### Net spin moments per atom of crystals that contain iron

For 16 crystals that contain iron, the net spin moments per atom were calculated with PBE using CP2K, and the results are collected in the table below. Note on method: the structures were relaxed with PBEsol ahead of, and independently of, the calculations reported here. The column for mean atomic mass follows from each formula alone and is independent of the calculations.

```
crystal    structure  net moment per atom (μB)  mean atomic mass (u)
FeW             Cmmm                     0.000                   120
FeRu       CsCl type                     0.000                    78
BaFe2Se4      P6_322                     0.000                    81
FeSi2         I4/mcm                     0.000                    37
FeSn2         I4/mcm                     0.000                    98
FeF2          rutile                     0.000                    31
MgFeF4          Cmmm                     0.667                    26
CaFeF4        I4/mcm                     0.667                    29
SrFePt          Imma                     0.902                   113
LiGa4Fe6        R-3m                     1.079                    56
MnFe4SiB2     I4/mcm                     1.109                    41
FeNiPdRh        Pmmm                     1.230                    81
Fe3C            R-3c                     1.409                    45
TaMnFe4       P6_3mc                     1.535                    77
FeCo6Pt        Fm-3m                     1.626                    76
Fe2PdPt         Pmmm                     1.648                   103
```

The mean atomic mass and the net spin moment per atom do not appear to be related in any consistent way here. Comparing FeRu with TaMnFe4 shows that similar mean atomic masses (78 u, 77 u) can coexist with quite different net spin moments per atom (0.000 μB, 1.535 μB).